**Computed density of states near the Fermi level, product of resistivity and mean free path and basal-plane Drude plasma energy for crystals of space group P4/mmm that contain copper**

Table 1 lists the density of states near the Fermi level, product of resistivity and mean free path and basal-plane Drude plasma energy of 8 crystals of space group P4/mmm that contain copper, calculated at the PBE level with VASP 6.6.1.

| crystal | DOS within 0.2 eV of the Fermi level (states/eV per atom) | resistivity × mean free path (×10⁻¹⁶ Ω m²) | basal-plane Drude plasma energy (eV) |
|---|---|---|---|
| AlCuMo2 | 0.5 | 9.5 | 6.45 |
| Al2CuRu | 0.3 | 12.4 | 5.75 |
| NiCu2Ru | 1.4 | 7.2 | 4.81 |
| TaCo2Cu | 0.6 | 16.0 | 3.07 |
| CaCuS2 | 0.3 | 20.5 | 5.31 |
| CaCuO2 | 0.2 | 18.9 | 5.14 |
| AlCo2Cu | 1.3 | 8.2 | 4.50 |
| TiCu | 1.3 | 5.4 | 6.53 |

The density of states near the Fermi level ranges from 0.2 states/eV per atom for CaCuO2 to 1.4 states/eV per atom for NiCu2Ru. With few exceptions, the product of resistivity and mean free path is smaller where the density of states near the Fermi level is higher. For NiCu2Ru and TiCu, the trend does not hold: the density of states near the Fermi level is 1.4 states/eV per atom for NiCu2Ru and 1.3 states/eV per atom for TiCu, whereas the product of resistivity and mean free path is 7.2 ×10⁻¹⁶ Ω m² and 5.4 ×10⁻¹⁶ Ω m², respectively, so the product of resistivity and mean free path of NiCu2Ru is larger.